## Worked example with point defects in crystals that contain niobium and their maximum shift of a host atom and density of states near the Fermi level

For this exercise we took 17 point defects in crystals that contain niobium and calculated their maximum shift of a host atom and density of states near the Fermi level with LDA, using the unnamed plane-wave code. The results are in the table.

\begin{tabular}{lrrrr}
\hline
crystal & crystal structure & defect & max. shift of a host atom (Å) & DOS within 0.4 eV of the Fermi level (states/eV per atom) \\
\hline
BaTaNb2O6 & Amm2 & Nb vacancy, cell of 29 atoms & 2.179 & 0.2 \\
Nb2MoN3 & Cmcm & C interstitial, cell of 37 atoms & 0.678 & 0.3 \\
Nb3Sb & P4\_2/mmc & C interstitial, −2.4\% biaxial strain in the (001) plane, cell of 33 atoms & 0.328 & 0.5 \\
Ti2NbVO8 & Cmm2 & Ti vacancy (site 1 of 2), cell of 23 atoms & 0.263 & 0.0 \\
Ti2NbWO8 & Pm & Ti vacancy (site 1 of 2), cell of 23 atoms & 0.252 & 0.2 \\
NbSiC2 & P6\_3mc & Si-on-Nb antisite, cell of 32 atoms & 0.192 & 0.4 \\
Nb4P3C & P3m1 & C vacancy (site 2 of 2), cell of 47 atoms & 0.180 & 0.5 \\
Sr2TiNbO6 & P4/mmm & O vacancy (next to 2 Nb), cell of 29 atoms & 0.167 & 0.3 \\
Zr2NbMoN4 & Pmm2 & Nb vacancy, cell of 31 atoms & 0.159 & 0.3 \\
Nb2CN & R-3m & Nb vacancy, cell of 27 atoms & 0.143 & 0.3 \\
TaNbN2 & Imm2 & Nb vacancy, cell of 31 atoms & 0.137 & 0.2 \\
TaNbC2 & P-6m2 & C vacancy (next to 2 Nb and 3 Ta), cell of 47 atoms & 0.106 & 0.4 \\
TaNbRu6 & C2/m & Ru vacancy (next to 1 Nb, 8 Ru and 3 Ta), cell of 31 atoms & 0.090 & 1.0 \\
Hf5NbC6 & P-3m1 & Hf vacancy (site 3 of 3), cell of 47 atoms & 0.072 & 0.2 \\
Hf3TaNb2N6 & P3m1 & Hf vacancy (site 3 of 3), cell of 47 atoms & 0.062 & 0.2 \\
TiTaNbC3 & Cm & Ta-on-Ti antisite, +0.75\% biaxial strain in the (10-10) plane, cell of 24 atoms & 0.018 & 0.3 \\
NbN & WC type & N vacancy, cell of 35 atoms & 0.016 & 0.2 \\
\hline
\end{tabular}

We looked for a trend between the density of states near the Fermi level and the maximum shift of a host atom and did not find one in this table. The 4 crystals that contain oxygen had a mean maximum shift of a host atom of 0.715 Å. For the other crystals the mean was 0.168 Å. The largest maximum shift of a host atom in the table belonged to the Nb vacancy in BaTaNb2O6, with 2.179 Å, and the smallest to the N vacancy in NbN, with 0.016 Å.